The table lists 12 point defects in crystals that contain nitrogen together with their defect formation energy, maximum shift of a host atom and outward shift of the neighbours. All values were calculated with PBEsol in the unnamed plane-wave code.

```
crystal     crystal structure                                                                                             defect  defect formation energy (eV)  max. shift of a host atom (Å)  mean outward shift of neighbours (Å)
Ta4SeS3N4                I4mm                                      S vacancy (next to 4 N, 2 S, 2 Se and 5 Ta), cell of 23 atoms                         1.382                           0.22                                −0.055
CrW3C2N2                 Fmm2  Cr-on-W antisite (next to 4 C and 2 N), −2.4% biaxial strain in the (001) plane, cell of 24 atoms                        −0.166                           0.04                                −0.037
Al3Ga2InN6                 Cm                                                          N vacancy (site 2 of 6), cell of 35 atoms                         4.447                           0.16                                −0.020
HfTaNb4N6                Amm2                                                  Ta-on-Nb antisite (site 1 of 4), cell of 24 atoms                         0.055                           0.01                                −0.013
Nb2CN                    Pmm2                                                                  C-on-N antisite, cell of 32 atoms                         2.370                           0.01                                 0.000
TaMoN2                  P-3m1                                                  Mo-on-Ta antisite (site 1 of 2), cell of 32 atoms                         0.911                           0.04                                 0.003
Ti3Nb2CN4                  Cm                                                 Nb vacancy (next to 2 C and 4 N), cell of 29 atoms                         2.765                           0.12                                 0.028
TaNb4N5                 P-6m2                                                                       Ta vacancy, cell of 39 atoms                         3.921                           0.15                                 0.078
Hf5C2N3                  R-3m                                                         Hf vacancy (next to 6 C), cell of 29 atoms                         8.143                           0.10                                 0.099
Al2In5P5N2               Imm2                                                  In-on-Al antisite (next to 4 P), cell of 28 atoms                         0.877                           0.14                                 0.137
Y6AlInN8                 C2/m                                                          Y vacancy (site 3 of 3), cell of 31 atoms                         8.599                           0.25                                 0.173
Sn3N4                    P31c                                                         Sn vacancy (site 2 of 2), cell of 27 atoms                         9.002                           0.60                                 0.189
```

Most crystals with a higher defect formation energy also have a larger maximum shift of a host atom. This is a tendency, not a strict rule. Not every pair fits. Compare the Hf vacancy in Hf5C2N3 (defect formation energy 8.143 eV, maximum shift of a host atom 0.10 Å) with the S vacancy in Ta4SeS3N4 (defect formation energy 1.382 eV, maximum shift of a host atom 0.22 Å). The defect formation energy is higher for the Hf vacancy in Hf5C2N3, and yet the maximum shift of a host atom is smaller.

The defects have no charge. When atoms are added or removed, they are exchanged with the pure elements, and the energies are given on that basis.